## Point defects in crystals that contain carbon: distance to the site's neighbours and change in volume per atom

The following values of distance to the site's neighbours and change in volume per atom were calculated for 21 point defects in crystals that contain carbon with PBE, using the unnamed plane-wave code.

| crystal | crystal structure | defect | mean distance to neighbours (Å) | change in volume (%) |
|---|---|---|---|---|
| SiSn3C4 | P-43m | Ga-doped, cell of 32 atoms | 2.086 | −1.42 |
| ZrHfCN | R3m | W-doped, cell of 28 atoms | 2.270 | −1.16 |
| Ge2Sn2C | Cm | 12.5% In | 2.307 | −0.60 |
| TaNbC2 | P-6m2 | W-doped, cell of 32 atoms | 2.129 | −0.53 |
| SiC | wurtzite | 6.25% P | 1.836 | −0.47 |
| Si2GeSnC2 | P3m1 | 25% Ga | 2.315 | −0.30 |
| Si4SnC5 | I-4m2 | Sb-doped, cell of 50 atoms | 2.109 | −0.12 |
| Ti3Al2Mo3C4 | P3m1 | 12.5% Sn | 2.941 | 0.92 |
| C | diamond | O-doped, cell of 54 atoms | 1.727 | 1.36 |
| LuNi2B2C | I4/mmm | 25% Cu | 2.166 | 1.64 |
| Si7SnC8 | R3m | 12.5% B | 2.025 | 2.57 |
| Nb2CN | Imm2 | Cl-doped, cell of 32 atoms | 2.400 | 2.60 |
| Si3GeSn2C4 | P3m1 | P-doped, cell of 40 atoms | 2.435 | 2.83 |
| NbSiC2 | Cm | 25% Sb, +1.2% biaxial strain in the (11-20) plane | 2.123 | 2.93 |
| Si4GeSnC4 | Cm | In-doped, cell of 30 atoms | 2.205 | 3.16 |
| Ta3CN2 | Amm2 | Bi-doped, cell of 36 atoms | 2.410 | 3.25 |
| Si3Ge4Sn2C | Imm2 | 12.5% Bi | 2.670 | 4.05 |
| TiSiC2 | Cm | 20% Sb | 2.121 | 4.38 |
| Cr3C2 | Pnma | 12.5% P | 2.277 | 4.57 |
| Ge3C | P2/m | 25% P | 1.837 | 6.32 |
| TaNb6C7 | R-3m | 16.7% Bi | 2.559 | 6.61 |

The change in volume per atom varies without clear dependence on the distance to the site's neighbours in this table. W-doped TaNbC2 and NbSiC2 with 25% Sb have nearly the same distance to the site's neighbours (2.129 Å and 2.123 Å), but their change in volume per atom differs clearly: −0.53 % against 2.93 %. The largest distance to the site's neighbours in the table belongs to Ti3Al2Mo3C4 with 12.5% Sn, at 2.941 Å. The smallest distance to the site's neighbours belongs to O-doped C, at 1.727 Å.